Crystals that contain mercury: calculated minimum direct gaps

Using VASP 6.6.1 with r2SCAN+D4, the minimum direct gaps were calculated for 6 crystals that contain mercury, and the table below presents them side by side. Before these calculations, the crystal structures had been relaxed with a different method, namely r2SCAN. Mean atomic mass is included for comparison, but it comes from the formula and not from the calculations.

| crystal | structure | mean atomic mass (u) | minimum direct gap (eV) |
|---|---|---|---|
| HgCdTe2 | Pmc2_1 | 142.05 | 0.318 |
| Zn7HgTe8 | Pm | 104.94 | 1.272 |
| MgHg4S5 | I-4 | 98.70 | 0.565 |
| Mg7HgTe8 | Pm | 86.97 | 1.738 |
| Be7HgTe8 | Pm | 80.28 | 1.597 |
| MgCd2HgS4 | I-42m | 72.24 | 1.610 |

Crystals with a larger minimum direct gap tend to have a lower mean atomic mass, although this is a tendency rather than a strict rule. A counterexample is provided by Zn7HgTe8, whose minimum direct gap of 1.272 eV is larger than the 0.565 eV of MgHg4S5, while its mean atomic mass (104.94 u) is nevertheless higher than the 98.70 u of MgHg4S5. Of all the crystals in the table, Mg7HgTe8 has the largest minimum direct gap, at 1.738 eV, whereas HgCdTe2 has the smallest minimum direct gap, at 0.318 eV.